The minimum optical phonon frequency and birefringence of crystals of space group P31m from calculation

The 9 crystals of space group P31m in the table were treated with PBEsol in VASP, and their minimum optical phonon frequency and birefringence are given as calculated. The mean atomic mass requires no calculation, since the formula alone fixes it.

| crystal | min. optical phonon at Γ (cm⁻¹) | birefringence, extraordinary less ordinary index | mean atomic mass (u) |
|---|---|---|---|
| Si5SnC6 | 186.3 | 0.063 | 28 |
| Si5GeC6 | 219.2 | 0.065 | 24 |
| Al5InP6 | 81.6 | 0.058 | 36 |
| Be5CdTe6 | 52.7 | 0.024 | 77 |
| K3As5O9 | 34.0 | −0.223 | 37 |
| Cs3As5O9 | −28.9 | −0.149 | 54 |
| Si5PbC6 | 156.3 | 0.066 | 35 |
| Sc3Al2InN6 | 145.4 | 0.038 | 32 |
| Rb3As5O9 | −38.0 | −0.202 | 46 |

- The birefringence ranges from -0.223 for K3As5O9 to 0.066 for Si5PbC6.
- Crystals with a higher birefringence tend to have a higher minimum optical phonon frequency as well.
- One departure from this trend concerns Al5InP6 and Sc3Al2InN6. Although the birefringence of Al5InP6 is higher (0.058 versus 0.038), its minimum optical phonon frequency is lower (81.6 cm⁻¹ versus 145.4 cm⁻¹).
- The 3 crystals that contain oxygen have a mean birefringence of -0.191, the others one of 0.052.
- Replacing one element by its heavier group neighbours does not shift the birefringence steadily either way: Si5GeC6 0.065, Si5SnC6 0.063, Si5PbC6 0.066.

The phonon frequencies listed here follow the usual convention: imaginary frequencies appear as negative values, and their presence means the structure is not stable as given.